Table of density and lattice parameter a for crystals of space group P6_3/mmc that contain silicon

The values below are calculated, not measured. They give the density and lattice parameter a of 8 crystals of space group P6_3/mmc that contain silicon, from PBE runs in the unnamed code.

| crystal | density (g/cm³) | a (Å) |
|---|---|---|
| SiO2 | 1.9 | 5.2762 |
| Ni3W2Si | 12.9 | 4.7508 |
| HfTiSi | 8.4 | 4.5342 |
| MgHfSi | 7.2 | 4.4759 |
| Pt2Si3 | 9.7 | 3.9401 |
| Si | 2.3 | 3.8519 |
| HfBeSi | 8.4 | 3.7068 |
| Hf3Si2 | 9.1 | 3.7041 |

The lattice parameter a is largest for SiO2 (5.2762 Å) and smallest for Hf3Si2 (3.7041 Å). The density does not follow the lattice parameter a in any clear way here.

Expect PBE to give slightly larger volumes than measured. This makes the densities slightly too low.